In this experiment 15 point defects in crystals that contain tungsten were calculated with PBE in VASP 6.6.1, and their defect formation energy, maximum shift of a host atom, density of states near the Fermi level and outward shift of the neighbours are set out below.

```
crystal,crystal structure,defect,defect formation energy (eV),max. shift of a host atom (Å),DOS within 0.4 eV of the Fermi level (states/eV per atom),mean outward shift of neighbours (Å)
ZrHfW4,F-43m,"W-on-Hf antisite, cell of 24 atoms",1.735,0.02,0.5,-0.012
WP2,Cmc2_1,"P vacancy (4-fold site), cell of 35 atoms",3.117,0.28,0.3,-0.267
NbWSi4,C2/m,"Si vacancy (next to 2 Nb, 5 Si and 3 W), cell of 35 atoms",2.970,0.12,0.4,-0.021
NbW2Si6,C2/m,"Si vacancy (next to 5 Si and 5 W), cell of 26 atoms",2.843,0.12,0.4,-0.022
TaNb2WC2,P3m1,"Ta vacancy, cell of 23 atoms",4.825,0.09,0.4,0.051
NbW2CN2,P3m1,"W vacancy (next to 3 C and 3 N), cell of 23 atoms",2.588,0.09,0.3,0.062
Ir3WO8,Immm,"Ir vacancy (site 1 of 2), cell of 23 atoms",1.167,0.17,0.6,0.133
WSi2,I4/mmm,"W vacancy, −2.4% biaxial strain in the (001) plane, cell of 26 atoms",2.849,0.06,0.2,-0.044
NbAlWC,P-6m2,"W vacancy, cell of 31 atoms",1.190,0.08,0.4,-0.052
AlWCN,P3m1,"W vacancy, cell of 35 atoms",2.248,0.20,0.3,0.073
CrWB8,C2/m,"B vacancy (site 3 of 4), cell of 29 atoms",2.797,0.07,0.3,-0.012
W3MoN4,P3m1,"Mo vacancy, cell of 31 atoms",1.420,0.24,0.6,0.059
Al5CuWMo,P4/mmm,"Cu vacancy, cell of 31 atoms",1.347,0.02,0.2,-0.018
W2MoC3,P-6m2,"W-on-Mo antisite, cell of 24 atoms",-0.032,0.00,0.2,-0.003
Ta2W,P4/mmm,"W-on-Ta antisite (next to 8 Ta), cell of 24 atoms",-0.228,0.03,0.9,-0.029
```

Ordering the crystals by outward shift of the neighbours does not bring the defect formation energy into any recognisable order.